Crystals that contain ruthenium, with calculated mean nearest-neighbour distance and formation energy

Values of mean nearest-neighbour distance and formation energy for 14 crystals that contain ruthenium. They were calculated in UPET with PET-OMat-S. Unlike the other columns, the mean atomic mass is derived from the formula.

| crystal | mean nearest-neighbour distance (Å) | formation energy (eV/atom) | mean atomic mass (u) |
|---|---|---|---|
| Cu3Ru (Pmmm) | 2.4941 | 0.214 | 72.93 |
| Cu3Ru (C2/m) | 2.5048 | 0.198 | 72.93 |
| Co2RhRu (C2/m) | 2.5717 | 0.139 | 80.46 |
| CoNiRhRu (Pc) | 2.5173 | 0.095 | 80.40 |
| NiIrRu2 (Pmm2) | 2.6094 | 0.053 | 113.26 |
| NiRuMo6 (Pm-3) | 2.5175 | 0.035 | 91.93 |
| Ru12WMo3 (Pmm2) | 2.6884 | -0.062 | 105.28 |
| RuSnS4 (Cmmm) | 2.4002 | -0.148 | 58.00 |
| TaVRu2 (P4/mmm) | 2.6255 | -0.276 | 108.51 |
| Ta2Ni3Ru3 (Pmmm) | 2.6416 | -0.298 | 105.15 |
| CoRu3Si8 (Pm-3m) | 2.3719 | -0.316 | 48.90 |
| RuGeS (Pmn2_1) | 2.3533 | -0.421 | 68.59 |
| Al3GaRu2 (C2) | 2.5883 | -0.585 | 58.80 |
| Al4Co2RhRu (Pmm2) | 2.4998 | -0.739 | 53.72 |

Mean nearest-neighbour distance and mean atomic mass tend to rise together. Where the mean nearest-neighbour distance is larger, the mean atomic mass is mostly higher. Al3GaRu2 goes against this: its mean nearest-neighbour distance is larger than that of CoNiRhRu (2.5883 Å against 2.5173 Å), yet its mean atomic mass is lower (58.80 u against 80.40 u). Al4Co2RhRu against RuGeS is likewise an exception. Mean nearest-neighbour distance: 2.4998 Å for Al4Co2RhRu, 2.3533 Å for RuGeS. Mean atomic mass: 53.72 u for Al4Co2RhRu, 68.59 u for RuGeS. So Al4Co2RhRu has the larger mean nearest-neighbour distance but the lower mean atomic mass. Ru12WMo3 has the largest mean nearest-neighbour distance in the table, 2.6884 Å. RuGeS has the smallest mean nearest-neighbour distance, 2.3533 Å.